The surface energy and mean nearest-neighbour distance of 15 films that contain sulfur were obtained from SevenNet-l3i5 calculations run in SevenNet 0.13.0, and the results are tabulated here.

| crystal | crystal structure | film | surface energy (J/m²) | mean nearest-neighbour distance (Å) |
|---|---|---|---|---|
| Zn2SeS(11-20) | R3m | 7.8 Å | 0.4 | 2.338 |
| Mg3Te2S(11-20) | P3m1 | 10.9 Å | 0.3 | 2.596 |
| FeAsS(010) | P2_1/c | 14.0 Å | 1.0 | 2.242 |
| V4GaS8(001) | F-43m | 9.7 Å | 0.3 | 2.293 |
| BaAg2SnS4(001) | I222 | 8.3 Å | 0.2 | 2.535 |
| ZnHg2Se2S(010) | Cm | 4.2 Å | 0.1 | 2.421 |
| CrCuS2(11-20) | R3m | 6.9 Å | 0.5 | 2.268 |
| Zn2CdSe2S(11-20) | P3m1 | 6.0 Å | 0.4 | 2.403 |
| Cd4Se3S(010) | Cm | 6.5 Å | 0.3 | 2.582 |
| Hf2SN2(11-20) | P6_3/mmc | 5.3 Å | 1.1 | 2.151 |
| CaMn5S6(100) | C2/m | 5.5 Å | 0.6 | 2.393 |
| Li2Ga2Se3S(010) | Cm | 9.8 Å | 0.2 | 2.363 |
| NiS(11-20) | R3m | 4.7 Å | 0.5 | 2.204 |
| Ti2S2O(11-20) | P-6m2 | 8.4 Å | 1.1 | 2.176 |
| Pb7Se2S5(100) | C2/m | 8.2 Å | 0.3 | 2.760 |

In most cases, a higher surface energy went with a smaller mean nearest-neighbour distance. The tendency did not hold for Pb7Se2S5(100) and ZnHg2Se2S(010). Pb7Se2S5(100) had a surface energy of 0.3 J/m² and a mean nearest-neighbour distance of 2.760 Å, while ZnHg2Se2S(010) had 0.1 J/m² and 2.421 Å, so the higher surface energy came with the larger mean nearest-neighbour distance. The mean nearest-neighbour distance ranged from 2.151 Å for Hf2SN2(11-20) to 2.760 Å for Pb7Se2S5(100).